**Project table of crystals of space group I4_1/amd with effective hole mass and band gap**

This table holds the effective hole mass and band gap for 7 crystals of space group I4_1/amd. None of it is measured: the numbers were computed with LAK, using VASP. The crystal structures were relaxed beforehand with PBE, not with the method used for these values. Unlike the other columns, the mean atomic mass is simply worked out from the formula.

```
crystal  hole mass (mₑ)  mean atomic mass (u)  band gap (eV)
GdVO4              5.57                  45.4          3.349
YAlN2              0.46                  36.0          1.841
HfSiO4             2.46                  45.1          5.989
YScN2              0.39                  40.5          0.678
LuAlN2             0.42                  57.5          2.095
YInN2              0.66                  57.9          1.817
YGaN2              0.59                  46.7          2.311
```

Of all the entries, GdVO4 has the largest effective hole mass, at 5.57 mₑ, and YScN2 has the smallest, at 0.39 mₑ. There is a rough trend in the table: a larger band gap mostly comes with a larger effective hole mass.

Take LuAlN2 (band gap 2.095 eV, effective hole mass 0.42 mₑ) and YInN2 (band gap 1.817 eV, effective hole mass 0.66 mₑ). The first has the larger band gap, but its effective hole mass is smaller, which goes against the trend. For the 4 entries that contain yttrium, the mean effective hole mass comes to 0.53 mₑ. For all other entries it is 2.82 mₑ.